Table of gap between filled and empty levels and maximum atomic spin moment for point defects in crystals that contain sulfur

For 14 point defects in crystals that contain sulfur we calculated the gap between filled and empty levels and maximum atomic spin moment with r2SCAN+rVV10, using VASP 6.6.1, and the results are collected in the following table. The crystal structures had been relaxed with r2SCAN before these calculations.

```
crystal	crystal structure	defect	gap between filled and empty levels (eV)	max. spin moment of an atom (μB)
RuGeS	Pmn2_1	12.5% Mn	0.27	3.124
ZnS	zinc blende	In-doped, cell of 32 atoms	0.00	0.246
AlPS4	I-4	20% Ge	0.00	0.093
Mg2SeS	R3m	Mg vacancy (next to 1 S and 3 Se), cell of 31 atoms	0.43	0.382
MgS	P6_3mc	As-doped, cell of 48 atoms	0.00	0.342
K2MnS2	Ibam	25% As	0.00	4.213
Cr2CdS4	spinel	Sb-doped, cell of 28 atoms	0.00	3.186
Zn2Pb6Se5S3	Pm	Pb-on-S antisite (next to 3 Pb), cell of 32 atoms	0.00	0.635
Mg7SeS6	Imm2	8.33% Sb	0.29	0.292
CuCSN	R3m	25% Co	1.50	1.778
SiS2	I-42d	Au-doped, cell of 24 atoms	0.00	0.134
Mg2CdSe2S	Cmc2_1	8.33% As	0.68	0.326
Sn2SeS3	Imm2	P-doped, cell of 24 atoms	0.43	0.316
Sb2S3	–	Sb vacancy (3-fold site), sheet, cell of 29 atoms	0.51	0.188
```

The largest maximum atomic spin moment belongs to K2MnS2 with 25% As (4.213 μB). The smallest maximum atomic spin moment belongs to AlPS4 with 20% Ge (0.093 μB). The gap between filled and empty levels does not follow the maximum atomic spin moment in any obvious direction for this set.